For 12 crystals of space group Cmmm that contain fluorine, the lattice parameter c, volume per atom and minimum direct gap were calculated with PBE using GPAW, and the results are collected in the table below.

\begin{tabular}{lrrr}
\hline
crystal & c (Å) & volume per atom (Å³) & minimum direct gap (eV) \\
\hline
Cs4HI2F & 4.323 & 43.91 & 3.2 \\
Cs4HBr2F & 4.174 & 38.18 & 3.4 \\
Cs4HCl2F & 4.068 & 34.55 & 3.6 \\
Na2YTe2F & 4.505 & 28.86 & 1.3 \\
Cs3RbF4 & 4.263 & 27.44 & 5.3 \\
Na2ScTe2F & 4.368 & 25.88 & 0.7 \\
Ca3PbF8 & 3.975 & 14.96 & 5.1 \\
Ca3CdF8 & 3.889 & 13.90 & 5.1 \\
CaMgF4 & 3.329 & 13.81 & 6.7 \\
Ca3ZnF8 & 3.849 & 13.16 & 5.2 \\
Ca3MgF8 & 3.843 & 13.07 & 6.5 \\
Ca3BeF8 & 4.234 & 12.87 & 5.4 \\
\hline
\end{tabular}

As a general tendency, rather than a rule, the crystals with a larger lattice parameter c are those with a smaller minimum direct gap. The tendency does not hold for Ca3BeF8 and Ca3CdF8. The lattice parameter c is 4.234 Å for Ca3BeF8 and 3.889 Å for Ca3CdF8, but the minimum direct gap of Ca3BeF8, 5.4 eV, is larger than the 5.1 eV of Ca3CdF8. The minimum direct gap ranges from 0.7 eV for Na2ScTe2F to 6.7 eV for CaMgF4.